Using Quantum ESPRESSO and PBEsol, we calculated the lattice parameter b and Debye temperature for 6 crystals of space group Cmc2_1 that contain nitrogen, and the table shows the results.

```
crystal,b (Å),elastic Debye temperature (K)
Al3P2N,6.202,605
Ti2N2O,5.979,415
Al3As2N,6.349,463
Sc2AlN3,6.134,642
Ga3As2N,6.402,390
Si2N2O,5.520,829
```

Si2N2O has the highest Debye temperature in the table, at 829 K, and Ga3As2N the lowest, at 390 K. Here Debye temperature and lattice parameter b pull in opposite directions. Where the Debye temperature is higher, the lattice parameter b is usually smaller. The trend does not hold for Al3P2N and Ti2N2O. With 605 K against 415 K, Al3P2N is the one whose Debye temperature is higher, but its lattice parameter b is larger (6.202 Å against 5.979 Å).